A table of outward shift of the neighbours and maximum shift of a host atom for point defects in crystals that contain gallium

For 9 point defects in crystals that contain gallium we list here the outward shift of the neighbours and maximum shift of a host atom, which were obtained from calculations with LDA, carried out in the unnamed plane-wave code.

| crystal | crystal structure | defect | mean outward shift of neighbours (Å) | max. shift of a host atom (Å) |
|---|---|---|---|---|
| AlGaO3 | R3c | Al vacancy, cell of 39 atoms | 0.16 | 0.24 |
| InGaZnO4 | R3m | O vacancy (next to 1 Ga and 3 In), cell of 27 atoms | −0.02 | 0.10 |
| Ga6As3P2N | Cm | P-on-As antisite (site 1 of 3), cell of 36 atoms | −0.06 | 0.06 |
| Ga2AsP | R3m | As vacancy (site 1 of 2), cell of 31 atoms | −0.16 | 0.21 |
| GaAlAs2 | Cm | Ga vacancy (site 2 of 3), cell of 23 atoms | −0.20 | 0.25 |
| GaCuGe2O6 | R3 | O vacancy (4-fold site), cell of 39 atoms | −0.20 | 0.76 |
| Ga4PN3 | P-43m | N-on-P antisite, cell of 64 atoms | −0.24 | 0.24 |
| Al3Ga3Sb5As | Cm | Al vacancy (site 3 of 3), cell of 23 atoms | −0.33 | 0.40 |
| Ga2BiAs | R3m | Ga vacancy (next to 1 As and 3 Bi), cell of 27 atoms | −0.42 | 0.46 |

A tendency can be seen between the two properties, in that a larger maximum shift of a host atom usually comes with a smaller outward shift of the neighbours. A departure from this tendency is seen for the Al vacancy in AlGaO3 and the P-on-As antisite in Ga6As3P2N. Of the two, the Al vacancy in AlGaO3 has the larger maximum shift of a host atom, 0.24 Å compared with 0.06 Å, whereas its outward shift of the neighbours, 0.16 Å, is larger than the −0.06 Å of the P-on-As antisite in Ga6As3P2N.

Among these crystals the maximum shift of a host atom is largest for the O vacancy in GaCuGe2O6, at 0.76 Å, and smallest for the P-on-As antisite in Ga6As3P2N, at 0.06 Å. A mean maximum shift of a host atom of 0.17 Å is found for the 3 crystals that contain phosphorus, and of 0.37 Å for the rest.